**Defect formation energy and outward shift of the neighbours across a set of point defects in crystals that contain silicon**

The unnamed code was used with PBE to calculate defect formation energy and outward shift of the neighbours. The calculations cover 16 point defects in crystals that contain silicon. The table below gives the results.

```
crystal     crystal structure                                                            defect  defect formation energy (eV)  mean outward shift of neighbours (Å)
Si4GeC3                 P-43m                                       C vacancy, cell of 63 atoms                        -0.377                                   0.0
Si2GeSnC2                P3m1                 Si-on-Ge antisite (site 2 of 2), cell of 36 atoms                        -0.298                                   0.0
Co3IrSi4                   R3                               Co-on-Ir antisite, cell of 32 atoms                        -0.072                                  -0.1
Si6GeSn                 P-42m                               Si-on-Ge antisite, cell of 32 atoms                        -0.018                                   0.0
SiGe11                   P3m1                Si-on-Ge antisite (site 8 of 11), cell of 48 atoms                         0.102                                   0.0
Si3Ge10Sn3               Imm2       Si-on-Sn antisite (next to 2 Ge and 2 Si), cell of 32 atoms                         0.122                                  -0.2
SiGe2Pb                   R3m                                      Pb vacancy, cell of 27 atoms                         0.316                                  -0.6
Ti2IrMoSi4                 Pm  Si vacancy (next to 2 Ir, 1 Mo, 2 Si and 4 Ti), cell of 31 atoms                         1.049                                   0.0
NiPdSi2                P2_1/m                        Si vacancy (8-fold site), cell of 31 atoms                         1.183                                   0.0
VSi2                   P6_422                                       V vacancy, cell of 26 atoms                         1.718                                   0.0
Si8Ge3Sn                   Cm                        Si vacancy (site 5 of 8), cell of 23 atoms                         1.719                                  -0.6
Ti2SiGe                  C2/m                                      Ti vacancy, cell of 31 atoms                         1.767                                  -0.1
Ni3PdSi4               P2_1/m                        Ni vacancy (site 1 of 3), cell of 31 atoms                         1.816                                  -0.1
TiPtSi                   Pnma                               Pt-on-Ti antisite, cell of 24 atoms                         1.854                                   0.0
WMoSi4                     P2                         W vacancy (site 2 of 3), cell of 35 atoms                         2.237                                  -0.1
Si6GeSnC6                 R3m                         C vacancy (site 5 of 6), cell of 41 atoms                         3.108                                   0.0
```

The defect formation energy is highest for the C vacancy in Si6GeSnC6 (3.108 eV) and lowest for the C vacancy in Si4GeC3 (-0.377 eV). Knowing the defect formation energy of a crystal in this table says little about its outward shift of the neighbours.

The defects considered here are neutral. Atoms removed or added are exchanged with the pure elements.